The table below collects the mean nearest-neighbour distances for 14 crystals of space group P3m1, computed with rev-vdW-DF2 in VASP 6.6.1. The mean atomic mass column isn't a calculated result, since it simply follows from the formula.

| crystal | mean nearest-neighbour distance (Å) | mean atomic mass (u) |
|---|---|---|
| InB5P3N3 | 1.796 | 25.32 |
| Ta2Si4Ge3C3 | 2.101 | 60.68 |
| V2Ge2SnC | 2.260 | 62.98 |
| Zr3Ge2Sn3C4 | 2.267 | 68.59 |
| GeSe | 2.588 | 75.80 |
| CrWSe2S2 | 2.403 | 76.32 |
| Sn5Se7S3 | 2.692 | 82.84 |
| TiWSe3S | 2.510 | 83.45 |
| HfNbMoSe6 | 2.612 | 93.46 |
| TiMoTe3Se | 2.684 | 100.93 |
| Zr4Te6SeS | 2.827 | 103.46 |
| MoSn3Te4Se4 | 2.835 | 106.53 |
| ZnGe2SnTe5 | 2.887 | 107.48 |
| WTeSe | 2.623 | 130.14 |

Of all the crystals here, ZnGe2SnTe5 gives the largest mean nearest-neighbour distance, 2.887 Å, and InB5P3N3 the smallest mean nearest-neighbour distance, 1.796 Å. Most of the time, the crystal with the higher mean atomic mass is also the one with the larger mean nearest-neighbour distance. One exception is WTeSe against Zr4Te6SeS: WTeSe has the higher mean atomic mass (130.14 u against 103.46 u), yet its mean nearest-neighbour distance is smaller, 2.623 Å against 2.827 Å.